The table below collects the densities for 11 crystals of space group Fmmm, computed with PBE in VASP. The mean atomic mass column isn't a calculated result, since it simply follows from the formula.

| crystal | density (g/cm³) | mean atomic mass (u) |
|---|---|---|
| Na | 1.0 | 23 |
| HCl | 1.5 | 18 |
| AlClF2 | 2.6 | 25 |
| Si2C | 2.9 | 23 |
| Ba2Ho3Te | 5.2 | 150 |
| SnTe | 6.1 | 123 |
| SnSe2 | 6.3 | 92 |
| Sb | 7.4 | 122 |
| WMo2Ge6 | 9.7 | 90 |
| Rh | 11.0 | 103 |
| Ir | 20.8 | 192 |

Most of the time, the crystal with the higher mean atomic mass is also the one with the higher density. Not every pair fits. With 150 u, Ba2Ho3Te has a higher mean atomic mass than WMo2Ge6 (90 u), and still its density of 5.2 g/cm³ is lower than that of WMo2Ge6, 9.7 g/cm³. The heavier atoms of Ba2Ho3Te would push its density up, but they take up more room, 47.93 Å³ per atom against 15.41 Å³ for WMo2Ge6. Density is mean atomic mass over volume per atom, so Ba2Ho3Te ends up less dense. Look also at SnTe and Rh. With 123 u against 103 u, SnTe has the higher mean atomic mass, but its density of 6.1 g/cm³ is lower than the 11.0 g/cm³ of Rh, so this pair breaks the tendency as well. Even with heavier atoms, SnTe comes out less dense than Rh. Its atoms take up more room (33.33 Å³ against 15.51 Å³), and with density being mean atomic mass over volume per atom, that is what does it. Nothing in the table has a density above that of Ir, 20.8 g/cm³, or below that of Na, 1.0 g/cm³.